### Maximum atomic spin moment and substitution energy across a set of aluminium-doped crystals

In Quantum ESPRESSO, with PBEsol, the maximum atomic spin moment and substitution energy were calculated for 14 aluminium-doped crystals, and the table reports the results.

\begin{tabular}{lrrrr}
\hline
crystal & crystal structure & defect & max. spin moment of an atom (μB) & substitution energy (eV) \\
\hline
NaMnCl3 & R-3 & Al-doped, cell of 30 atoms & 4.25 & 0.2 \\
BeCo & CsCl type & Al-doped, cell of 32 atoms & 0.48 & -0.2 \\
Mn3Zn2O8 & P6\_3mc & Al-doped, cell of 26 atoms & 2.27 & -4.0 \\
Ge3N4 & I-43d & Al-doped, cell of 28 atoms & 0.06 & -1.3 \\
ZnCdSiO4 & I2\_12\_12\_1 & Al-doped, cell of 28 atoms & 0.14 & 2.6 \\
SiCO4 & P2\_1 & Al-doped, cell of 24 atoms & 0.12 & -4.1 \\
FeCo & CsCl type & Al-doped, cell of 32 atoms & 2.72 & -0.2 \\
GeO2 & P4\_12\_12 & Al-doped, cell of 24 atoms & 0.16 & -0.8 \\
SrMn2As2 & P-3m1 & Al-doped, cell of 30 atoms & 2.80 & 2.4 \\
TiGeO3 & – & Al-doped, sheet, cell of 30 atoms & 0.10 & -2.1 \\
Si3N4 & I-43d & Al-doped, cell of 28 atoms & 0.06 & 1.2 \\
SiGeO4 & C222\_1 & Al-doped, cell of 24 atoms & 0.13 & -0.9 \\
Sr2ZnN2 & I4/mmm & Al-doped, cell of 25 atoms & 0.06 & -0.3 \\
Hf3N4 & Fd-3m & Al-doped, cell of 28 atoms & 0.07 & 3.2 \\
\hline
\end{tabular}

No clear link between the substitution energy and the maximum atomic spin moment appears among these crystals. Averaged over the 3 crystals that contain manganese, the maximum atomic spin moment comes to 3.11 μB. For the others the mean is 0.37 μB.

All defects are taken as neutral, with energies referred to atoms exchanged with the pure elements.